This table holds calculated values of the maximum zone-centre phonon frequency without LO shift, bulk modulus, mean nearest-neighbour distance and Young's modulus for 10 crystals of space group Ama2, obtained with MACE-MPA-0 in MACE 0.3.16.

| crystal | max. phonon at Γ, no LO shift (cm⁻¹) | bulk modulus (GPa) | mean nearest-neighbour distance (Å) | Young's modulus (GPa) |
|---|---|---|---|---|
| Fe3RuW2 | 318.6 | 280.01 | 2.4775 | 265.48 |
| VMnBe | 609.9 | 184.01 | 2.3394 | 199.55 |
| Ni2CuSn | 226.1 | 139.62 | 2.5554 | 138.82 |
| Mn2FeSn | 213.6 | 81.52 | 2.5291 | 118.35 |
| MgMn2Ir | 349.1 | 100.43 | 2.6983 | 106.52 |
| MgCoO2 | 548.0 | 106.77 | 1.9682 | 102.64 |
| Al4Sb2AsP | 384.8 | 66.05 | 2.4628 | 82.34 |
| Ga4Sb2AsP | 341.8 | 56.34 | 2.4647 | 77.90 |
| MgCuO2 | 559.2 | 109.65 | 1.9519 | 59.10 |
| SnPb2Se4 | 209.0 | 22.98 | 2.7039 | 25.83 |

In most cases, a crystal with a higher maximum zone-centre phonon frequency without LO shift has a smaller mean nearest-neighbour distance. Compared with Fe3RuW2, MgMn2Ir has a higher maximum zone-centre phonon frequency without LO shift, 349.1 cm⁻¹ against 318.6 cm⁻¹, but a mean nearest-neighbour distance that is larger, 2.6983 Å against 2.4775 Å. The mean nearest-neighbour distance ranges from 1.9519 Å for MgCuO2 to 2.7039 Å for SnPb2Se4.